Calculations with rev-vdW-DF2 in VASP 6.6.1 gave density and volume per atom for 13 crystals of space group P4/mmm. The results are listed below. No calculation is needed for the mean atomic mass. The formula gives it.

```
crystal     mean atomic mass (u)  density (g/cm³)  volume per atom (Å³)
HfNbN2                     74.85           11.079                  11.2
Cd4TeSe3                  101.77            6.904                  24.5
Rb2CdCl2F2                 56.03            3.488                  26.7
TiTaPb2O6                  73.92            9.493                  12.9
Ni4PtSi5                   57.03            7.919                  12.0
ZnSiF6                     25.93            2.942                  14.6
LuAl2InO6                  43.97            7.324                  10.0
Ca2SnPI3                   87.22            4.321                  33.5
Sc2BiBrO4                  55.35            5.013                  18.3
In2TeSe                   109.05            6.855                  26.4
TaWSi4                     79.52            9.345                  14.1
SnPbSO2                    77.99            7.517                  17.2
Ga5Sb4P                    86.66            6.523                  22.1
```

The density is highest for HfNbN2 (11.079 g/cm³) and lowest for ZnSiF6 (2.942 g/cm³). Crystals with a higher density mostly have a smaller volume per atom. Compare In2TeSe and ZnSiF6. For In2TeSe, the density is 6.855 g/cm³, for ZnSiF6 it is 2.942 g/cm³. So the density of In2TeSe is higher. But the volume per atom of In2TeSe, 26.4 Å³, is larger than that of ZnSiF6, 14.6 Å³. Density is mean atomic mass divided by volume per atom. For In2TeSe the volume per atom is larger than for ZnSiF6. But the mean atomic mass is 109.05 u against 25.93 u. The heavier atoms make In2TeSe the denser crystal.